# Calculated bulk modulus and Debye temperature for crystals of three elements

This table lists the bulk modulus and Debye temperature of 17 crystals of three elements. All values were calculated with PBEsol in the unnamed plane-wave code.

| crystal | bulk modulus (GPa) | elastic Debye temperature (K) |
|---|---|---|
| ZnHgSe2 (Cm) | 56 | 189.6 |
| LaGaAu (P6_3/mmc) | 80 | 227.9 |
| InNiSn (half-Heusler) | 94 | 283.1 |
| Al2CuPt (P3m1) | 137 | 302.2 |
| ThLuAl6 (P-6m2) | 85 | 346.0 |
| GaPO4 (C222_1) | 17 | 363.0 |
| MgTa2O6 (C2/m) | 117 | 373.3 |
| Ru4Te5Se3 (R3) | 138 | 382.3 |
| Nb5MnGe2 (P-4m2) | 198 | 436.3 |
| AlGa2P3 (I-4m2) | 86 | 457.0 |
| Fe2Co3Ge (P-3m1) | 212 | 468.7 |
| W3MoN4 (P-6m2) | 395 | 527.5 |
| Al4Rh3Ru (Im-3m) | 216 | 542.8 |
| HfMo2C3 (P-3m1) | 321 | 568.5 |
| TaMoC2 (P-6m2) | 340 | 613.9 |
| GaB2P3 (P3m1) | 124 | 672.1 |
| Sc2AlN3 (Immm) | 222 | 924.5 |

In most cases a higher bulk modulus goes with a higher Debye temperature. The tendency does not always hold. For Al2CuPt the bulk modulus is 137 GPa, for AlGa2P3 it is 86 GPa. The Debye temperature of Al2CuPt is 302.2 K, which is lower than the 457.0 K of AlGa2P3. Fe2Co3Ge and GaB2P3 are another exception. Fe2Co3Ge has the higher bulk modulus (212 GPa against 124 GPa). Yet its Debye temperature is lower: 468.7 K against 672.1 K. The Debye temperature spans a range from 189.6 K for ZnHgSe2 to 924.5 K for Sc2AlN3.